The elastic constant C13, density and elastic constant C33 of 10 crystals that contain cadmium were computed with the unnamed plane-wave code, using PBEsol, and are shown in the following table.

| crystal | C13 (GPa) | density (g/cm³) | C33 (GPa) |
|---|---|---|---|
| Cd5HgTe4Se2 (P3m1) | 30.65 | 6.16 | 72 |
| K2ZnCdAs2 (P-6m2) | 8.89 | 4.05 | 32 |
| Y2CdSiO6 (R-3) | 61.72 | 5.95 | 219 |
| Mg2ZnCd2Te5 (R3m) | 27.28 | 4.98 | 67 |
| CdSn4S5 (I4) | 16.29 | 5.39 | 119 |
| Mg2Cd2TeS3 (R3m) | 35.40 | 4.01 | 85 |
| TiCdCo6C2 (P4/mmm) | 156.95 | 8.56 | 426 |
| Zn2Cd4SeS5 (P3m1) | 44.59 | 4.86 | 114 |
| AlGaIn2Cd2O8 (R3m) | 124.82 | 6.46 | 273 |
| Cd2AsH (P4/mmm) | 51.01 | 7.00 | 100 |

There is a tendency for the density to be higher when the elastic constant C13 is higher. The tendency does not hold for Mg2Cd2TeS3 and CdSn4S5. With 35.40 GPa against 16.29 GPa, Mg2Cd2TeS3 has the higher elastic constant C13, but with 4.01 g/cm³ against 5.39 g/cm³, its density is lower. No crystal in the table exceeds the density of TiCdCo6C2, which is 8.56 g/cm³, and none falls below that of Mg2Cd2TeS3, which is 4.01 g/cm³. Averaged over the 3 crystals that contain zinc, the density is 4.63 g/cm³. The remaining crystals give a mean of 6.22 g/cm³.